**Computed values for point defects in crystals that contain selenium: maximum gap near the Fermi level, maximum atomic spin moment and distance to the site's neighbours**

Here we have 10 point defects in crystals that contain selenium. For each one the table gives the maximum gap near the Fermi level, maximum atomic spin moment and distance to the site's neighbours. These are calculated values, from r2SCAN runs in VASP.

```json
[
  {"crystal": "SrSe", "crystal structure": "rock salt", "defect": "As-doped, cell of 32 atoms", "max. gap near the Fermi level (eV)": 2.119, "max. spin moment of an atom (μB)": 0.304, "mean distance to neighbours (Å)": 3.16},
  {"crystal": "NaCrSe2", "crystal structure": "R-3m", "defect": "Mg-doped, cell of 28 atoms", "max. gap near the Fermi level (eV)": 0.893, "max. spin moment of an atom (μB)": 3.294, "mean distance to neighbours (Å)": 2.82},
  {"crystal": "MgMnCr4Se8", "crystal structure": "F-43m", "defect": "Cd-doped, cell of 28 atoms", "max. gap near the Fermi level (eV)": 0.364, "max. spin moment of an atom (μB)": 4.302, "mean distance to neighbours (Å)": 2.75},
  {"crystal": "ZrSe2", "crystal structure": "P2_1/c", "defect": "12.5% Ta", "max. gap near the Fermi level (eV)": 0.347, "max. spin moment of an atom (μB)": 0.604, "mean distance to neighbours (Å)": 2.69},
  {"crystal": "VSe", "crystal structure": "Cmcm", "defect": "Mo-doped, cell of 32 atoms", "max. gap near the Fermi level (eV)": 0.336, "max. spin moment of an atom (μB)": 2.494, "mean distance to neighbours (Å)": 2.65},
  {"crystal": "Zn3SeS2", "crystal structure": "Cm", "defect": "8.33% Sb", "max. gap near the Fermi level (eV)": 1.361, "max. spin moment of an atom (μB)": 0.249, "mean distance to neighbours (Å)": 2.57},
  {"crystal": "Rb2TeSe4", "crystal structure": "C2/m", "defect": "16.7% Nb", "max. gap near the Fermi level (eV)": 0.405, "max. spin moment of an atom (μB)": 0.753, "mean distance to neighbours (Å)": 2.51},
  {"crystal": "Cr2CdSe4", "crystal structure": "spinel", "defect": "Fe-doped, cell of 28 atoms", "max. gap near the Fermi level (eV)": 0.483, "max. spin moment of an atom (μB)": 3.385, "mean distance to neighbours (Å)": 2.47},
  {"crystal": "NbCu3Se4", "crystal structure": "P-43m", "defect": "Mo-doped, cell of 32 atoms", "max. gap near the Fermi level (eV)": 0.966, "max. spin moment of an atom (μB)": 0.714, "mean distance to neighbours (Å)": 2.42},
  {"crystal": "VCu3Se4", "crystal structure": "P-43m", "defect": "Ni-doped, cell of 32 atoms", "max. gap near the Fermi level (eV)": 0.664, "max. spin moment of an atom (μB)": 0.667, "mean distance to neighbours (Å)": 2.34}
]
```

Look at the distance to the site's neighbours and maximum atomic spin moment columns side by side. No clear trend appears in this set.